### Computed surface energy and work function across films that contain copper

This table covers 10 films that contain copper. Their surface energy and work function come from PBE calculations run in VASP 6.6.1.

```
crystal	crystal structure	film	surface energy (J/m²)	work function (eV)
AlCuAg(100)	I4mm	7.9 Å	1.22	4.09
CuO(101)	P4_2/mmc	7.7 Å	0.60	5.43
GdCuAs2(100)	P4/nmm	5.9 Å	1.14	4.30
CuPt3(110)	Pmmm	4.5 Å	1.47	5.52
LiCuPd2(110)	Heusler	6.4 Å	1.18	4.53
Al3Cu2(10-10)	P-3m1	14.4 Å	1.35	4.60
Cu3Pd2(10-11)	R-3m	7.0 Å	1.53	4.75
Cu4Pt(001)	Immm	6.6 Å	1.65	4.43
ZnCu4(110)	I4/m	12.3 Å	1.55	4.28
ZnCu2(100)	C2/m	3.9 Å	1.24	4.04
```

In this table, the work function and the surface energy show no clear relation. Of all entries, Cu4Pt(001) reaches the highest surface energy (1.65 J/m²) and CuO(101) the lowest (0.60 J/m²).